**Computed band gaps of crystals that contain indium**

For 14 crystals that contain indium, band gaps were calculated with LAK in VASP. The table sums up what came out. Structural relaxation was done separately and earlier, with PBE. Unlike the other columns, mean atomic mass follows from the chemical formula alone.

```
crystal      structure  mean atomic mass (u)  band gap (eV)
Al5InN6            R32                  27.8           3.06
Sc2GaInO6        P-3m1                  37.0           2.72
InAlN2        I4_1/amd                  42.5           2.25
AlGa6InN8        P-42m                  42.0           2.17
GaInS3             R3c                  56.1           1.10
ScInCu2O4        P-3m1                  43.9           1.07
GaInN2          Pmc2_1                  53.1           1.04
Al3In2BN6         P3m1                  33.8           0.67
Na2In3Sn2Pb       Pmmm                 104.4           0.00
GaInSbP             Pm                  84.3           0.00
GaInAsN            R3m                  68.4           0.00
InCd              Cmmm                 113.6           0.00
Zr3Ti3In2C2      P-4m2                  67.1           0.00
LaInAg2        Heusler                 117.4           0.00
```

Averaged over the 4 crystals that contain aluminium, the band gap is 2.04 eV. The others average 0.59 eV. Sorting by band gap mostly sorts by mean atomic mass in reverse: crystals with a larger band gap generally show a lower mean atomic mass. InAlN2 and Al3In2BN6 are a case where it does not hold. InAlN2 has 2.25 eV for band gap and Al3In2BN6 has 0.67 eV, yet the mean atomic mass of InAlN2 is higher, at 42.5 u against 33.8 u. These results say nothing about whether each crystal can be made. A few of them exist only on paper.